**Crystals of space group P2/m that contain sulfur: band gap, effective electron mass and lattice parameter a**

For 9 crystals of space group P2/m that contain sulfur we have calculated the band gap, effective electron mass and lattice parameter a with r2SCAN+D3(BJ), using VASP, and the results are collected in the following table.

\begin{tabular}{lrrr}
\hline
crystal & band gap (eV) & electron mass (mₑ) & a (Å) \\
\hline
GeSn3S8 & 1.394 & 0.6 & 8.580 \\
PtSnS4 & 1.207 & 0.5 & 5.556 \\
HfPtS4 & 0.981 & 0.5 & 5.777 \\
PtSnSe2S2 & 0.921 & 0.6 & 5.748 \\
ZrPtS4 & 0.899 & 0.4 & 5.774 \\
ZrSn3S8 & 0.886 & 0.5 & 8.629 \\
HfSeS & 0.878 & 0.5 & 6.076 \\
Bi4Te4SeS & 0.565 & 0.1 & 7.410 \\
In4Se3S3 & 0.504 & 0.3 & 6.712 \\
\hline
\end{tabular}

Of all the crystals in the table, GeSn3S8 has the largest band gap, 1.394 eV, and In4Se3S3 the smallest, 0.504 eV. A larger effective electron mass mostly goes together with a larger band gap in this table, although some crystals depart from this. The tendency does not hold for PtSnSe2S2 and PtSnS4. Here the crystal with the larger effective electron mass, PtSnSe2S2 (0.6 mₑ against 0.5 mₑ), has the smaller band gap: 0.921 eV against 1.207 eV. Among the 4 crystals that contain selenium, the mean band gap is 0.717 eV. The remaining crystals have a mean of 1.073 eV.